Electron affinity, surface energy and band gap of films with (10-10) faces

Values of electron affinity, surface energy and band gap for 6 films with (10-10) faces are given below. They were computed with GPAW 26.7.0 using PBEsol.

```
crystal           crystal structure    film  electron affinity (eV)  surface energy (J/m²)  band gap (eV)
InP(10-10)                 wurtzite  10.8 Å                    4.12                   0.61          1.029
Al6SeC3S2(10-10)               P31m   5.2 Å                    3.75                   1.32          0.810
PbSnS2(10-10)                  R-3m   5.9 Å                    4.07                   0.40          0.447
KAgBr2(10-10)                 P-3m1  14.7 Å                    3.34                   0.14          1.992
AlSb(10-10)                wurtzite   3.8 Å                    3.22                   0.53          1.911
NaLi2H3(10-10)                P-3m1  10.5 Å                    1.33                   0.77          2.159
```

Electron affinity: maximum 4.12 eV for InP(10-10), minimum 1.33 eV for NaLi2H3(10-10). Electron affinity and band gap tend to move in opposite directions across the table. One exception: electron affinity is 4.12 eV for InP(10-10) and 3.75 eV for Al6SeC3S2(10-10), while band gap is 1.029 eV for InP(10-10) and 0.810 eV for Al6SeC3S2(10-10), so the band gap of InP(10-10) is larger despite its larger electron affinity.